The mean nearest-neighbour distance and density of crystals that contain manganese

Here we turn to 12 crystals that contain manganese. Their mean nearest-neighbour distance and density, as calculated with PET-MAD-S 1.6 in UPET 0.3.1, are listed in the table that follows.

```json
[
  {"crystal": "MnBe2 (P6_3/mmc)", "mean nearest-neighbour distance (Å)": 2.146, "density (g/cm³)": 4.956},
  {"crystal": "VMnP2 (Pmn2_1)", "mean nearest-neighbour distance (Å)": 2.296, "density (g/cm³)": 5.716},
  {"crystal": "Mn5Si3 (P6_3/mcm)", "mean nearest-neighbour distance (Å)": 2.280, "density (g/cm³)": 6.845},
  {"crystal": "MnRuP2 (P2_1/m)", "mean nearest-neighbour distance (Å)": 2.266, "density (g/cm³)": 7.425},
  {"crystal": "VMn (CsCl type)", "mean nearest-neighbour distance (Å)": 2.477, "density (g/cm³)": 7.513},
  {"crystal": "Mn2B (I4/mcm)", "mean nearest-neighbour distance (Å)": 2.121, "density (g/cm³)": 7.724},
  {"crystal": "MnBiO4 (Cmcm)", "mean nearest-neighbour distance (Å)": 1.901, "density (g/cm³)": 7.940},
  {"crystal": "NbMn (R-3m)", "mean nearest-neighbour distance (Å)": 2.570, "density (g/cm³)": 8.297},
  {"crystal": "TaNbV3Mn (R3m)", "mean nearest-neighbour distance (Å)": 2.573, "density (g/cm³)": 9.156},
  {"crystal": "HfMn2 (P6_3/mmc)", "mean nearest-neighbour distance (Å)": 2.533, "density (g/cm³)": 11.604},
  {"crystal": "Mn2WSn (Heusler)", "mean nearest-neighbour distance (Å)": 2.620, "density (g/cm³)": 12.365},
  {"crystal": "Mn3Pt2Mo3 (P-6m2)", "mean nearest-neighbour distance (Å)": 2.578, "density (g/cm³)": 12.656}
]
```

In the table, Mn3Pt2Mo3 has the highest density and MnBe2 the lowest, with values of 12.656 g/cm³ and 4.956 g/cm³ respectively. We can see a general tendency here: where the density is higher, the mean nearest-neighbour distance is mostly larger as well. Looking closely, MnBiO4 and VMnP2 do not fit the pattern. The density is 7.940 g/cm³ for MnBiO4 and 5.716 g/cm³ for VMnP2, while the mean nearest-neighbour distance is 1.901 Å for MnBiO4 and 2.296 Å for VMnP2, so the mean nearest-neighbour distance of MnBiO4 is smaller.